For 13 crystals that contain potassium, the effective electron mass, band gap and effective hole mass were calculated with PBE using VASP. The results are given in the table. The mean atomic mass is not a calculated result but follows directly from the chemical formula.

```
crystal            electron mass (mₑ)  mean atomic mass (u)  band gap (eV)  hole mass (mₑ)
K2Au2I3Br3 (Fmm2)                0.19                 109.3            0.6           0.180
K2SnI6 (P4/mnc)                  0.35                 106.5            0.7           1.070
KInSe2 (I-42d)                   0.28                  78.0            1.4           0.660
CsK3Br4 (Im-3m)                  0.35                  71.2            3.8           1.447
K2ZnSiSe4 (I-4)                  0.29                  60.9            2.2           0.744
K3GaSe3 (P2_1/c)                 0.29                  60.6            2.1           2.001
K3ICl2 (P-6m2)                   0.44                  52.5            3.4           1.211
KNaLi2I2Cl2 (R3m)                0.40                  50.1            3.4           0.818
K4CdP2 (R-3m)                    0.27                  47.2            0.8           2.251
KLi2AuO2 (Ama2)                  1.30                  47.0            1.6           0.789
K5Ca2P3 (I4/mmm)                 0.20                  36.9            0.5           0.646
KBe2BO3F2 (R32)                  0.59                  17.1            6.0           2.674
KLi7O4 (P-43m)                   0.59                  12.6            3.9           3.403
```

Of the crystals in the table, KLi2AuO2 has the largest effective electron mass (1.30 mₑ) and K2Au2I3Br3 the smallest effective electron mass (0.19 mₑ). In general, the effective electron mass is larger where the band gap is larger. One deviation concerns CsK3Br4 and KLi2AuO2: with 3.8 eV against 1.6 eV, CsK3Br4 has the larger band gap, yet its effective electron mass, 0.35 mₑ, is smaller than the 1.30 mₑ of KLi2AuO2.